**Current results on effective electron mass, Poisson's ratio and elastic constant C12 for crystals that contain potassium**

This report covers 9 crystals that contain potassium. For each of them I calculated the effective electron mass, Poisson's ratio and elastic constant C12 with PBE in VASP, and the table gives the values.

| crystal | structure | electron mass (mₑ) | Poisson's ratio | C12 (GPa) |
|---|---|---|---|---|
| K2Pb2SbP | P3m1 | 0.27 | 0.2597 | 12 |
| KI | CsCl type | 0.30 | 0.3151 | 3 |
| K8Te3Se | Pm-3m | 0.31 | 0.2777 | 8 |
| KSrI3 | P4/mbm | 0.35 | 0.3312 | 14 |
| KAgSnF6 | F-43m | 0.52 | 0.3936 | 24 |
| KYF4 | R-3m | 0.56 | 0.2725 | 45 |
| K2SiF6 | Fm-3m | 0.58 | 0.2984 | 14 |
| KNaGeF6 | F-43m | 0.69 | 0.2747 | 17 |
| KScPBr | R3m | 1.43 | 0.2766 | 26 |

On the whole, a larger effective electron mass is mostly found in the crystals whose elastic constant C12 is higher. I note an exception in KAgSnF6 compared with K2SiF6: its elastic constant C12 is higher (24 GPa versus 14 GPa), while its effective electron mass is smaller (0.52 mₑ versus 0.58 mₑ).